The table lists 9 crystals that contain gold. For each, it gives the volume per atom and bulk modulus. All values were calculated with AM05 in SIESTA 5.4.2.

| crystal | volume per atom (Å³) | bulk modulus (GPa) |
|---|---|---|
| Fe3Au (Cu3Au type) | 12.77 | 185 |
| NaAu2 (P6/mmm) | 18.84 | 88 |
| Cd2NiAuPb2 (F222) | 21.20 | 77 |
| YAu (CsCl type) | 22.05 | 104 |
| Cd2AuPtPb2 (F222) | 22.29 | 74 |
| Cd2AgAuPb2 (F222) | 23.16 | 68 |
| Rb2Au6P2IBr (P3m1) | 30.42 | 12 |
| CsK3Au4 (Im-3m) | 31.63 | 15 |
| Cs3KAu4 (Im-3m) | 35.94 | 12 |

The volume per atom and the bulk modulus tend to move in opposite directions. A larger volume per atom usually comes with a lower bulk modulus. YAu and NaAu2 break this trend. YAu has the larger volume per atom of the two, 22.05 Å³ against 18.84 Å³. Yet its bulk modulus is higher: 104 GPa against 88 GPa.